Below are 17 crystals that contain strontium. For each, the mean nearest-neighbour distance, density and minimum direct gap are given. The values come from r2SCAN+rVV10 calculations in the unnamed plane-wave code.

| crystal | mean nearest-neighbour distance (Å) | density (g/cm³) | minimum direct gap (eV) |
|---|---|---|---|
| SrTiAl2O6 (P4/mmm) | 1.955 | 4.87 | 1.0 |
| SrNiO2 (Cmcm) | 2.038 | 5.43 | 0.8 |
| SrSnO2 (P4mm) | 2.247 | 5.83 | 1.7 |
| SrZrO3 (Imma) | 2.172 | 5.45 | 4.3 |
| Sr2TiO4 (I4/mmm) | 2.102 | 5.06 | 2.6 |
| Sr2HfSnO6 (Fm-3m) | 2.202 | 6.97 | 4.9 |
| Sr2NbBiO6 (Pmm2) | 2.086 | 5.76 | 2.4 |
| SrSeO3 (P2_1/m) | 1.882 | 4.76 | 4.2 |
| SrSnBr4 (P4/nmm) | 2.940 | 4.68 | 3.2 |
| Sr2NbBiO6 (Amm2) | 2.024 | 4.25 | 3.7 |
| SrAlGaSe4 (P4/nbm) | 2.523 | 4.48 | 2.6 |
| Sr2Sb2S3O2 (C2/m) | 2.321 | 4.68 | 1.4 |
| BaSrCa2Sb2O (I4mm) | 2.794 | 4.65 | 0.9 |
| Ba2SrCaTi4O12 (I4/mmm) | 2.110 | 5.39 | 2.3 |
| SrCd3O4 (Pm-3m) | 2.402 | 7.33 | 0.7 |
| Sr2ZrTiO6 (P4mm) | 2.113 | 5.21 | 2.7 |
| Sr2ZrPbO6 (Amm2) | 2.185 | 6.48 | 1.9 |

Sorting by minimum direct gap gives no clear order in the mean nearest-neighbour distance. Of all entries, Sr2HfSnO6 has the largest minimum direct gap: 4.9 eV. At the other end is SrCd3O4, with 0.7 eV.